I calculated the density, mean nearest-neighbour distance and minimum direct gap of 9 crystals of two elements with r2SCANh in VASP 6.6.1, and the table below lists the results. The mean atomic mass is fixed by the formula, so it is not part of the calculated results.

<table>
<tr><th>crystal</th><th>density (g/cm³)</th><th>mean nearest-neighbour distance (Å)</th><th>minimum direct gap (eV)</th><th>mean atomic mass (u)</th></tr>
<tr><td>La2O3 (P-3m1)</td><td>6.63</td><td>2.43</td><td>5.220</td><td>65.16</td></tr>
<tr><td>ZnTe (P6_422)</td><td>6.21</td><td>2.69</td><td>1.557</td><td>96.49</td></tr>
<tr><td>SrO (CsCl type)</td><td>5.75</td><td>2.69</td><td>4.144</td><td>51.81</td></tr>
<tr><td>InAs (zinc blende)</td><td>5.60</td><td>2.63</td><td>0.614</td><td>94.87</td></tr>
<tr><td>GaAs (zinc blende)</td><td>5.33</td><td>2.45</td><td>1.557</td><td>72.32</td></tr>
<tr><td>BeTe (zinc blende)</td><td>5.03</td><td>2.45</td><td>4.583</td><td>68.31</td></tr>
<tr><td>ZnS (P6_3mc)</td><td>4.14</td><td>2.33</td><td>3.423</td><td>48.72</td></tr>
<tr><td>BP (zinc blende)</td><td>3.00</td><td>1.96</td><td>4.248</td><td>20.89</td></tr>
<tr><td>AlP (zinc blende)</td><td>2.36</td><td>2.37</td><td>4.505</td><td>28.98</td></tr>
</table>

The mean atomic mass and the mean nearest-neighbour distance tend to rise together in this table, although a few rows break the pattern. GaAs and SrO do not fit the trend: mean atomic mass 72.32 u against 51.81 u, yet mean nearest-neighbour distance 2.45 Å against 2.69 Å, so the mean nearest-neighbour distance of GaAs is smaller.